# Lattice parameter a and density of states near the Fermi level of crystals of the CsCl type from calculation

The table lists the lattice parameter a and density of states near the Fermi level of 11 crystals of the CsCl type, calculated with OFR2 in VASP.

| crystal | a (Å) | DOS within 0.2 eV of the Fermi level (states/eV per atom) |
|---|---|---|
| AuSn | 3.4902 | 0.42 |
| VPt | 3.0945 | 1.55 |
| CuAu | 3.0548 | 0.30 |
| CuAg | 3.0423 | 0.31 |
| VRh | 3.0157 | 1.27 |
| VRu | 2.9775 | 1.60 |
| AlRu | 2.9765 | 0.78 |
| CuPd | 2.9649 | 0.96 |
| VCu | 2.9230 | 0.88 |
| MnNi | 2.8829 | 0.72 |
| GaCo | 2.8314 | 0.67 |

- Among these crystals, the density of states near the Fermi level is highest for VRu, at 1.60 states/eV per atom, and lowest for CuAu, at 0.30 states/eV per atom.
- In this table, the lattice parameter a and the density of states near the Fermi level show no clear relation.
- Averaged over the 4 crystals that contain vanadium, the density of states near the Fermi level is 1.32 states/eV per atom, compared with 0.59 states/eV per atom for the rest.